## Table of densities of states near the Fermi level for crystals that contain ruthenium

The table lists the densities of states near the Fermi level of 8 crystals that contain ruthenium, calculated with PBEsol in SIESTA 5.4.2. All structures had first been relaxed, using r2SCAN. The mean atomic mass is not a calculated result but follows from the formula.

```
crystal,structure,DOS within 0.2 eV of the Fermi level (states/eV per atom),mean atomic mass (u)
RuB2,Pmmn,0.215,40.9
RuO3,P6_322,0.405,37.3
Al4CuRu,I422,0.492,45.4
Al4NiRu,R-3m,0.550,44.6
NiRuMo,C2/m,1.063,85.2
Rh2Ru5,C2/m,1.064,101.6
Ru4AsP,P4mm,1.131,85.0
TiTaCo3Ru3,P4mm,1.215,88.6
```

Crystals with a higher mean atomic mass mostly have a higher density of states near the Fermi level as well. Compare RuB2 with RuO3: mean atomic mass 40.9 u against 37.3 u, density of states near the Fermi level 0.215 states/eV per atom against 0.405 states/eV per atom. The mean atomic mass of RuB2 is higher, and still its density of states near the Fermi level is lower. The density of states near the Fermi level is highest for TiTaCo3Ru3 and lowest for RuB2, at 1.215 states/eV per atom and 0.215 states/eV per atom.